# Computed band gap, ionisation energy and electron affinity for films with (001) faces

I ran LDA calculations in CP2K for 8 films with (001) faces, and the table below gives the band gap, ionisation energy and electron affinity that came out of them. Before these calculations, the structures were relaxed with PBEsol.

```
crystal       crystal structure             film  band gap (eV)  ionisation energy (eV)  electron affinity (eV)
SiGeO4(001)                P2_1            7.0 Å            2.7                   8.188                     5.5
ZrO2(001)                P2_1/c            5.2 Å            3.8                   7.488                     3.7
SiGeN2O(001)               P2_1            4.8 Å            2.6                   6.881                     4.3
PbSO3(001)                 Pnma            6.8 Å            3.2                   6.334                     3.1
Ge(001)                P4_32_12  5.3 Å, H-capped            1.9                   4.899                     3.0
SnTe(001)             rock salt            9.4 Å            0.2                   4.448                     4.2
ScInN2(001)            I4_1/amd            9.1 Å            0.2                   4.188                     4.0
Sc2AlN3(001)             I4/mmm            6.5 Å            0.6                   3.373                     2.8
```

The band gap follows the ionisation energy fairly well, in the sense that crystals whose ionisation energy is higher mostly have a larger band gap too. SnTe(001) and Sc2AlN3(001) go against the trend. With an ionisation energy of 4.448 eV, SnTe(001) lies above Sc2AlN3(001) at 3.373 eV, while its band gap is smaller, at 0.2 eV against 0.6 eV.

SiGeO4(001) comes out with the highest ionisation energy in the table (8.188 eV), and Sc2AlN3(001) with the lowest ionisation energy (3.373 eV). If you separate out the 4 crystals that contain oxygen, their mean ionisation energy is 7.223 eV, against 4.227 eV for the remaining ones.